The data set covers 16 nickel-doped crystals. For each of them it gives the substitution energy and distance to the site's neighbours, calculated with PET-OMat-S using UPET.

```
crystal   crystal structure                                                               defect  substitution energy (eV)  mean distance to neighbours (Å)
Li6CoCl8              Fm-3m                                           Ni-doped, cell of 30 atoms                     3.508                            2.477
TiCrN2               P4/mmm                                           Ni-doped, cell of 32 atoms                     1.522                            2.127
Ge                 P6_3/mmc                                           Ni-doped, cell of 48 atoms                     1.206                            2.310
Zr3Au                 Pm-3n                                           Ni-doped, cell of 32 atoms                     1.174                            3.047
Li4RhH4                I4/m                                           Ni-doped, cell of 36 atoms                     1.103                            1.664
NbAl3                I4/mmm                                           Ni-doped, cell of 36 atoms                     0.788                            2.792
Ag                      fcc                                           Ni-doped, cell of 27 atoms                     0.732                            2.876
PaIr3                P4/mmm  Ni-doped, +2.4% biaxial strain in the (001) plane, cell of 32 atoms                     0.620                            2.881
FePd3            Cu3Au type                                           Ni-doped, cell of 32 atoms                     0.472                            2.750
Co9S8                 Fm-3m                                           Ni-doped, cell of 34 atoms                     0.195                            2.394
Cu                      fcc                                           Ni-doped, cell of 27 atoms                    -0.007                            2.542
Pd2Pt3                 C2/m                                           Ni-doped, cell of 30 atoms                    -0.014                            2.752
TaNbCo4               F-43m                                           Ni-doped, cell of 24 atoms                    -0.050                            2.382
Al7Co                   P-1                                           Ni-doped, cell of 32 atoms                    -0.179                            2.720
V3Cu2                I4/mmm                                           Ni-doped, cell of 25 atoms                    -0.463                            2.709
ZnAl2                 P-3m1   Ni-doped, −3% biaxial strain in the (0001) plane, cell of 27 atoms                    -0.770                            2.721
```

The largest distance to the site's neighbours in the table belongs to Ni-doped Zr3Au, at 3.047 Å, and the smallest to Ni-doped Li4RhH4, at 1.664 Å. No clear connection between substitution energy and distance to the site's neighbours can be seen in these data.

Each defect is neutral, with its energy given for atoms exchanged with the pure elements.